### Crystals of four elements: calculated mean nearest-neighbour distance and estimated Vickers hardness

Table 1 lists the mean nearest-neighbour distance and estimated Vickers hardness of 9 crystals of four elements. I calculated all values with PBEsol in the unnamed code.

```
crystal      structure  mean nearest-neighbour distance (Å)  estimated Vickers hardness (GPa)
GaIn3Sb2As2      P-4m2                                2.650                              3.43
Al2Ga3Sb4As       Imm2                                2.600                              4.80
AlGaIn4As6        P3m1                                2.551                              4.36
GaIn3As3P         Amm2                                2.505                              4.54
GaIn3AsP3           Pm                                2.468                              5.12
Ga4SbAs2P        P-42m                                2.440                              6.14
AlGaIn2P4           Pm                                2.405                              5.84
Ga6SbAs2P3          Pm                                2.393                              6.76
Ga4B2Sb3As3       P3m1                                2.379                              4.87
```

Crystals with a higher estimated Vickers hardness tend to have a smaller mean nearest-neighbour distance, although the trend is not strict. An exception is Ga4SbAs2P: its estimated Vickers hardness of 6.14 GPa is higher than that of Ga4B2Sb3As3 (4.87 GPa), but its mean nearest-neighbour distance is larger, 2.440 Å compared with 2.379 Å. The calculated estimated Vickers hardness is lowest for GaIn3Sb2As2, with 3.43 GPa, and highest for Ga6SbAs2P3, with 6.76 GPa. Of the crystals in the table, 5 contain phosphorus. Their estimated Vickers hardness averages 5.68 GPa, against 4.37 GPa for all others.